### Crystals of space group R-3m that contain oxygen: mean nearest-neighbour distance and density

We calculated mean nearest-neighbour distance and density for 9 crystals of space group R-3m that contain oxygen with r2SCAN, running the unnamed code. The values follow.

| crystal | mean nearest-neighbour distance (Å) | density (g/cm³) |
|---|---|---|
| InAgO2 | 2.108 | 7.167 |
| Zr3HfO8 | 2.196 | 7.342 |
| NdSiO | 2.353 | 5.532 |
| HfNb3O8 | 2.131 | 7.816 |
| GdSiO | 2.322 | 6.257 |
| HfTi3O8 | 2.053 | 6.488 |
| LaSiO | 2.409 | 5.006 |
| AmRbO2F2 | 2.221 | 6.344 |
| CeSnO4 | 2.229 | 7.325 |

Of all entries, LaSiO has the largest mean nearest-neighbour distance (2.409 Å) and HfTi3O8 the smallest (2.053 Å). A larger mean nearest-neighbour distance tends to go with a lower density, with some exceptions. Zr3HfO8 and HfTi3O8 go against this tendency. The mean nearest-neighbour distance of Zr3HfO8 is 2.196 Å and that of HfTi3O8 is 2.053 Å, but the density of Zr3HfO8, 7.342 g/cm³, is higher than that of HfTi3O8, 6.488 g/cm³.